The minimum direct gaps given here for 13 crystals of three elements were obtained by calculation, using HISS as implemented in the unnamed code. Before these calculations, all structures were relaxed with a different method, HSE06. The mean atomic mass depends only on the formula and is listed for reference, not as a calculated result.

| crystal | structure | minimum direct gap (eV) | mean atomic mass (u) |
|---|---|---|---|
| SrGeF6 | Fm-3m | 9.9 | 34.3 |
| YNbO4 | I4_1/a | 6.6 | 41.0 |
| CdSiN2 | Pna2_1 | 4.1 | 42.1 |
| BaMoO4 | I4_1/a | 6.5 | 49.5 |
| Sr2SnO4 | Cmce | 5.8 | 51.1 |
| Ag2SeO4 | Fddd | 3.5 | 51.2 |
| BaTiS4 | C2/c | 2.8 | 52.2 |
| SrTa2O6 | P-31m | 6.9 | 60.6 |
| NbBiO4 | I4_1/a | 4.9 | 61.0 |
| GaBiO3 | Pcca | 3.8 | 65.3 |
| MgGeSe3 | R-3 | 1.1 | 66.8 |
| CdSn4Se5 | I4/m | 0.6 | 98.2 |
| Zn3Hg2Se5 | Imm2 | 1.5 | 99.2 |

In most cases, a crystal whose minimum direct gap is larger has a mean atomic mass that is lower, although there are exceptions. SrTa2O6 and CdSiN2 go against this tendency. The minimum direct gap of SrTa2O6 (6.9 eV) is larger than that of CdSiN2 (4.1 eV), yet its mean atomic mass (60.6 u) is higher than the mean atomic mass of CdSiN2 (42.1 u). The largest minimum direct gap in the table belongs to SrGeF6, at 9.9 eV. The smallest belongs to CdSn4Se5, at 0.6 eV. For the 4 crystals in the table that contain selenium, the minimum direct gap averages 1.7 eV, while the remaining crystals average 5.7 eV.